### Computed shear modulus, maximum zone-centre phonon frequency without LO shift and elastic constant C13 of crystals of two elements

The table lists 8 crystals of two elements with their shear modulus, maximum zone-centre phonon frequency without LO shift and elastic constant C13, calculated with MACE-MPA-0 in MACE 0.3.16.

| crystal | shear modulus (GPa) | max. phonon at Γ, no LO shift (cm⁻¹) | C13 (GPa) |
|---|---|---|---|
| TlCd3 (R-3m) | 3.2 | 110.96 | 27 |
| CdCo (P6/mmm) | 31.1 | 230.60 | 32 |
| InP (wurtzite) | 28.2 | 318.58 | 37 |
| CuS (P4_2/mmc) | 8.5 | 303.49 | 73 |
| FeAu4 (R-3m) | 17.8 | 190.59 | 109 |
| CuRu (P3m1) | 83.0 | 236.38 | 123 |
| CuRu (R-3m) | 78.2 | 208.44 | 126 |
| Co4Pd (I4/mmm) | 93.0 | 217.44 | 162 |

A higher shear modulus tends to go with a higher elastic constant C13 in this table. For CdCo and CuS, the shear modulus is 31.1 GPa and 8.5 GPa, and the elastic constant C13 is 32 GPa and 73 GPa. Here the crystal with the higher shear modulus has the lower elastic constant C13, against the tendency. Among these crystals, TlCd3 has the lowest shear modulus, 3.2 GPa, while that of Co4Pd is highest, 93.0 GPa.